Density of states near the Fermi level, elastic constant C44 and lattice parameter a of crystals with the fcc structure

I calculated the density of states near the Fermi level, elastic constant C44 and lattice parameter a of 10 crystals with the fcc structure with PBE+rVV10L. The program used was VASP 6.6.1. The results are collected in the table.

<table>
<tr><th>crystal</th><th>DOS within 0.2 eV of the Fermi level (states/eV per atom)</th><th>C44 (GPa)</th><th>a (Å)</th></tr>
<tr><td>Fe</td><td>1.5</td><td>192.34</td><td>3.4692</td></tr>
<tr><td>Ni</td><td>1.7</td><td>136.36</td><td>3.5024</td></tr>
<tr><td>Co</td><td>1.2</td><td>150.24</td><td>3.5055</td></tr>
<tr><td>Cu</td><td>0.3</td><td>83.70</td><td>3.6151</td></tr>
<tr><td>Ru</td><td>1.1</td><td>258.98</td><td>3.7987</td></tr>
<tr><td>Rh</td><td>1.3</td><td>196.02</td><td>3.8154</td></tr>
<tr><td>Pd</td><td>2.2</td><td>69.92</td><td>3.9196</td></tr>
<tr><td>Pt</td><td>1.8</td><td>69.65</td><td>3.9541</td></tr>
<tr><td>Ag</td><td>0.3</td><td>47.28</td><td>4.1117</td></tr>
<tr><td>Au</td><td>0.3</td><td>30.97</td><td>4.1342</td></tr>
</table>

Ru has an elastic constant C44 of 258.98 GPa. This is the highest elastic constant C44 in the table. Au has the lowest elastic constant C44, at 30.97 GPa. Most crystals with a larger lattice parameter a show a lower elastic constant C44. This does not have to hold for every pair. Comparing Ru and Ni shows an exception. The lattice parameter a is larger for Ru (3.7987 Å) than for Ni (3.5024 Å). The elastic constant C44, however, is higher for Ru (258.98 GPa) than for Ni (136.36 GPa). Rh and Co also do not follow the tendency. Of the two, Rh has the larger lattice parameter a, 3.8154 Å compared with 3.5055 Å. Its elastic constant C44, however, is higher. It is 196.02 GPa for Rh and 150.24 GPa for Co.